Table of point defects in crystals that contain nickel with density of states near the Fermi level, change in volume per atom and distance to the site's neighbours

What follows is a table of 10 point defects in crystals that contain nickel. The density of states near the Fermi level, change in volume per atom and distance to the site's neighbours in it were calculated at the PBE level with VASP.

```
crystal      crystal structure                                            defect  DOS within 0.4 eV of the Fermi level (states/eV per atom)  change in volume (%)  mean distance to neighbours (Å)
GaNi                 CsCl type                        Pb-doped, cell of 32 atoms                                                       0.48                   3.3                           2.6798
FeNiB2                  Pmc2_1                                           6.25% S                                                       0.54                   3.2                           2.0298
Ni7Pt                    Fm-3m                                          3.57% Au                                                       1.54                   1.6                           2.6282
Ti2CoNiSi2              Pmn2_1                                          12.5% Hf                                                       0.70                   1.5                           2.7631
NiPd2Pt5Si8                 Pm                                          12.5% Ga                                                       0.25                   0.8                           2.6367
NiSi                      Pnma                        Cu-doped, cell of 32 atoms                                                       0.30                   0.7                           2.5220
CoNiPt2Si4                  Pm   25% Ag, +0.5% biaxial strain in the (001) plane                                                       0.31                   0.7                           2.6789
Fe3Co2Ni                 P-3m1                        Cu-doped, cell of 36 atoms                                                       0.97                   0.2                           2.4799
Mn3Ni8Pt                P4/mmm                                          6.25% Co                                                       1.04                   0.0                           2.5337
FeNiPt                    P3m1  11.1% Co, −1% biaxial strain in the (0001) plane                                                       0.98                  −0.1                           2.6074
```

Sorting by change in volume per atom doesn't put the density of states near the Fermi level values in any recognisable order for this table. The 4 crystals that contain silicon have a mean density of states near the Fermi level of 0.39 states/eV per atom, and the rest have a mean of 0.93 states/eV per atom.